## Films that contain sulfur, calculated band gap, electron affinity and ionisation energy

This table contains 6 films that contain sulfur and their band gap, electron affinity and ionisation energy, each calculated with PBEsol+D3(BJ) in VASP 6.6.1. Prior to these calculations, the structures were relaxed with r2SCAN.

<table>
<tr><th>crystal</th><th>crystal structure</th><th>film</th><th>band gap (eV)</th><th>electron affinity (eV)</th><th>ionisation energy (eV)</th></tr>
<tr><td>Zn2BeSe2S(11-20)</td><td>P3m1</td><td>3.8 Å</td><td>3.11</td><td>3.1</td><td>6.195</td></tr>
<tr><td>La2SO2(10-11)</td><td>P-3m1</td><td>6.2 Å</td><td>3.04</td><td>1.8</td><td>4.831</td></tr>
<tr><td>Zn2CdSeS2(100)</td><td>I-4m2</td><td>4.0 Å</td><td>2.22</td><td>3.6</td><td>5.819</td></tr>
<tr><td>LaSO(110)</td><td>Cmce</td><td>10.7 Å</td><td>1.82</td><td>1.9</td><td>3.696</td></tr>
<tr><td>Cu2S(001)</td><td>P4_32_12</td><td>7.8 Å</td><td>1.01</td><td>3.7</td><td>4.715</td></tr>
<tr><td>SrAgSF(100)</td><td>P4/nmm</td><td>8.1 Å</td><td>0.91</td><td>3.0</td><td>3.905</td></tr>
</table>

- In most cases, a higher ionisation energy goes with a larger band gap.
- Zn2CdSeS2(100) and La2SO2(10-11) run against this tendency: Zn2CdSeS2(100) has the higher ionisation energy (5.819 eV against 4.831 eV), yet its band gap is smaller (2.22 eV against 3.04 eV).
- The ionisation energy ranges from 3.696 eV for LaSO(110) to 6.195 eV for Zn2BeSe2S(11-20).